# Calculated static permittivity and volume per atom of crystals of space group R-3

This table holds calculated static permittivity and volume per atom for 7 crystals of space group R-3. The method was r2SCAN, and the program was the unnamed code.

```
crystal,static relative permittivity,volume per atom (Å³)
La2MgSiO6,25,11.060
CdTiO3,21,11.817
BaTiO3,17,14.387
MgSiSe3,17,21.273
NaTaO3,12,12.822
MgGeO3,10,9.695
CaSnO3,10,13.372
```

No clear trend links the volume per atom to the static permittivity here.